The following table contains volume per atom and density for 6 crystals of the Cu3Au type. The values were calculated with SIESTA 5.4.2 at the PBE level. Mean atomic masses are obtained from the formulas alone and were not calculated.

<table>
<tr><th>crystal</th><th>mean atomic mass (u)</th><th>volume per atom (Å³)</th><th>density (g/cm³)</th></tr>
<tr><td>Ir3W</td><td>190</td><td>14.8</td><td>21.368</td></tr>
<tr><td>VIr3</td><td>157</td><td>14.1</td><td>18.522</td></tr>
<tr><td>FePt3</td><td>160</td><td>14.9</td><td>17.803</td></tr>
<tr><td>ScIr3</td><td>155</td><td>15.3</td><td>16.844</td></tr>
<tr><td>Ti3Co</td><td>51</td><td>15.2</td><td>5.535</td></tr>
<tr><td>K3Ag</td><td>56</td><td>44.8</td><td>2.089</td></tr>
</table>

Crystals with a higher density tend to have a smaller volume per atom. This tendency is not followed by Ir3W and VIr3. Although Ir3W has the higher density (21.368 g/cm³ against 18.522 g/cm³), its volume per atom is larger (14.8 Å³ against 14.1 Å³). Density is given by the mean atomic mass divided by the volume per atom. For Ir3W, the larger volume per atom is more than offset by a mean atomic mass of 190 u, against 157 u for VIr3, so Ir3W is denser than VIr3. A mean volume per atom of 14.7 Å³ is found for the 3 crystals that contain iridium, compared with 25.0 Å³ for the remainder. The volume per atom ranges from 14.1 Å³ for VIr3 to 44.8 Å³ for K3Ag.